Computed density and volume per atom of crystals that contain rubidium

We compute the density and volume per atom of 16 crystals that contain rubidium with LDA, using VASP, and collect the results in the table. The column for mean atomic mass follows directly from each formula and involves no calculation of the crystal.

| crystal | structure | density (g/cm³) | volume per atom (Å³) | mean atomic mass (u) |
|---|---|---|---|---|
| RbTl3 | Fm-3m | 9.9 | 29.39 | 175 |
| RbBr | CsCl type | 4.4 | 31.33 | 83 |
| RbBr | rock salt | 3.7 | 37.23 | 83 |
| RbBr | NiAs type | 3.7 | 37.15 | 83 |
| RbH | rock salt | 3.0 | 24.27 | 43 |
| Rb3Cd | Fm-3m | 3.0 | 50.47 | 92 |
| RbGe | CsCl type | 4.2 | 31.09 | 79 |
| Rb3Hg | Fm-3m | 4.0 | 47.66 | 114 |
| Rb3Na | Fm-3m | 1.8 | 64.14 | 70 |
| RbAu | CsCl type | 7.8 | 29.90 | 141 |
| RbBi2 | cubic Laves | 8.0 | 35.00 | 168 |
| Rb3Cd | Cu3Au type | 3.0 | 50.58 | 92 |
| RbCdCO3F | P-6m2 | 4.8 | 13.80 | 40 |
| Rb3Sr | Fm-3m | 2.1 | 68.85 | 86 |
| CsRb | Cmmm | 2.1 | 86.32 | 109 |
| RbBi | CsCl type | 6.7 | 36.53 | 147 |

Crystals with a higher density mostly have a smaller volume per atom. One exception involves RbBi and RbH. The density of RbBi is higher (6.7 g/cm³ against 3.0 g/cm³), but its volume per atom is larger (36.53 Å³ against 24.27 Å³). RbBi has more volume per atom than RbH, yet it is denser. Its atoms weigh 147 u on average, compared with 43 u for RbH, and this accounts for the difference. The table places CsRb at the top in volume per atom, with 86.32 Å³, and RbCdCO3F at the bottom, with 13.80 Å³.